I ran PBE calculations in the unnamed code for 18 point defects in crystals that contain aluminium, and the table collects their distance to the site's neighbours, density of states near the Fermi level and change in volume per atom.

| crystal | crystal structure | defect | mean distance to neighbours (Å) | DOS within 0.4 eV of the Fermi level (states/eV per atom) | change in volume (%) |
|---|---|---|---|---|---|
| TaAlCo2 | P4/mmm | 25% V | 2.667 | 0.78 | −2.256 |
| Al2Mo | Cmmm | Cd-doped, cell of 54 atoms | 2.831 | 0.68 | 0.710 |
| TiAl4W | Amm2 | 25% Hf | 2.875 | 0.56 | 1.559 |
| TiAl2 | Cmmm | Sc-doped, cell of 36 atoms | 2.880 | 0.50 | 1.090 |
| Y2AlSi2 | Immm | 6.25% Ga | 2.572 | 0.47 | 0.463 |
| Al4CoAg | R-3m | Ga-doped, cell of 24 atoms | 2.642 | 0.45 | 2.441 |
| Al | fcc | Cd-doped, cell of 27 atoms | 2.907 | 0.40 | 1.734 |
| Al8CoCuRu2 | P4/mmm | Pd-doped, cell of 48 atoms | 2.566 | 0.40 | 0.199 |
| Nb2AlC | P6_3/mmc | W-doped, cell of 32 atoms | 2.139 | 0.37 | −0.592 |
| Zn2Al5 | C2/m | Sn-doped, +1.5% biaxial strain in the (001) plane, cell of 35 atoms | 2.976 | 0.37 | 0.697 |
| Ti3Al2W3C4 | P-3m1 | Ta-doped, cell of 48 atoms | 2.130 | 0.36 | 0.228 |
| Al2CuAg | P2/m | 6.25% Ge, +2.4% biaxial strain in the (001) plane | 2.859 | 0.34 | 0.209 |
| TiNbAl6 | Cmmm | 2.78% Sn | 2.902 | 0.32 | 0.863 |
| Al4Cu15 | P4/mmm | 6.67% Li | 2.627 | 0.31 | 0.477 |
| Al5GaAs2P4 | Cm | Te-doped, cell of 36 atoms | 2.830 | 0.21 | 2.465 |
| Al10WMo | P312 | Cd-doped, cell of 48 atoms | 2.843 | 0.20 | 0.879 |
| AlGaInBSb4 | Cm | Si-doped, cell of 32 atoms | 2.690 | 0.15 | −0.018 |
| ZrHfAl4C5 | R3m | Sn-doped, cell of 33 atoms | 2.153 | 0.10 | 1.989 |

Of all entries, TaAlCo2 with 25% V has the highest density of states near the Fermi level, at 0.78 states/eV per atom, and Sn-doped ZrHfAl4C5 has the lowest, at 0.10 states/eV per atom. Knowing the density of states near the Fermi level of a crystal here tells you little about its distance to the site's neighbours. Mean density of states near the Fermi level: 0.54 states/eV per atom for the 3 crystals that contain cobalt, 0.36 states/eV per atom for all others.